## Calculated minimum direct gaps of crystals that contain zirconium

We report here the minimum direct gaps of 9 crystals that contain zirconium, as calculated at the PBEsol level in Quantum ESPRESSO 7.5. Structural relaxation had been performed separately, using LDA, before the properties were calculated. Unlike the other columns, the mean atomic mass is obtained from the formula rather than from the calculations. It should be borne in mind that some of these crystals are purely hypothetical, and calculations of this type do not reveal which of them can be made.

| crystal | structure | minimum direct gap (eV) | mean atomic mass (u) |
|---|---|---|---|
| PbZrO3 | cubic perovskite | 2.38 | 69 |
| ZrSnO3 | cubic perovskite | 1.68 | 52 |
| Ba2ZrTiO6 | P4/mmm | 2.40 | 51 |
| NaLaZr2O6 | Fm-3m | 2.86 | 44 |
| NaLaZr2O6 | Amm2 | 3.61 | 44 |
| NaLaZr2O6 | Cm | 3.57 | 44 |
| Zr3TiO8 | Pmm2 | 2.89 | 37 |
| SrCaZrTiO6 | P-42c | 2.89 | 36 |
| CaZrO3 | P3m1 | 3.67 | 36 |

Crystals with a higher mean atomic mass generally have a smaller minimum direct gap. The comparison of NaLaZr2O6 (Amm2) with SrCaZrTiO6 runs counter to this trend. Although NaLaZr2O6 (Amm2) has the higher mean atomic mass of the two (44 u against 36 u), its minimum direct gap is larger (3.61 eV against 2.89 eV).